The following table lists 16 point defects in crystals that contain indium together with their maximum gap near the Fermi level and defect formation energy, values that were obtained from PBEsol calculations carried out in VASP 6.6.1.

| crystal | crystal structure | defect | max. gap near the Fermi level (eV) | defect formation energy (eV) |
|---|---|---|---|---|
| AlIn3N4 | P-43m | Al-on-In antisite, cell of 32 atoms | 0.54 | −2.64 |
| Ga2InP3 | P3m1 | O interstitial, cell of 25 atoms | 0.93 | −1.58 |
| Al2In2AsP3 | Pm | Al-on-In antisite (next to 1 As and 3 P), cell of 32 atoms | 0.98 | −0.76 |
| AlGaInAs3 | Imm2 | Al-on-Ga antisite, cell of 30 atoms | 0.57 | −0.26 |
| ScInN2 | P3m1 | O interstitial, cell of 37 atoms | 1.36 | 0.37 |
| In2Se3 | P6_1 | Se vacancy (site 3 of 3), cell of 29 atoms | 1.06 | 0.39 |
| InBiO3 | R32 | Bi-on-In antisite, cell of 30 atoms | 1.90 | 0.89 |
| Sr2TaInO6 | C2/m | Li interstitial, cell of 31 atoms | 3.52 | 2.17 |
| GaIn5P6 | P3m1 | In interstitial, cell of 37 atoms | 0.22 | 2.58 |
| AlGa3In2N6 | P3m1 | N vacancy (site 1 of 6), cell of 47 atoms | 0.68 | 2.64 |
| Sc5InN6 | C2/m | N vacancy (next to 1 In and 5 Sc), cell of 23 atoms | 0.52 | 2.96 |
| Sc2GaInN4 | R-3m | N vacancy (next to 3 Ga and 3 Sc), cell of 31 atoms | 1.01 | 3.25 |
| AlGaIn4N6 | P3m1 | Ga interstitial, cell of 37 atoms | 0.49 | 3.40 |
| AlInAs2 | P-4m2 | Al vacancy, cell of 31 atoms | 0.53 | 3.84 |
| NaInO2 | R-3m | O vacancy, cell of 27 atoms | 1.49 | 4.33 |
| ScAlIn2O6 | R3 | In vacancy (site 2 of 2), cell of 39 atoms | 2.57 | 8.16 |

No clear relation between the maximum gap near the Fermi level and the defect formation energy emerges from these results. The Al-on-In antisite in AlIn3N4 and the Al vacancy in AlInAs2 have nearly the same maximum gap near the Fermi level, 0.54 eV and 0.53 eV, yet their values of defect formation energy differ clearly, at −2.64 eV and 3.84 eV. Within this set, the Li interstitial in Sr2TaInO6 has the largest maximum gap near the Fermi level, at 3.52 eV, whereas the In interstitial in GaIn5P6 has the smallest maximum gap near the Fermi level, at 0.22 eV. For the 4 crystals that contain oxygen, the maximum gap near the Fermi level averages 2.37 eV, whereas for the remaining crystals it averages 0.74 eV.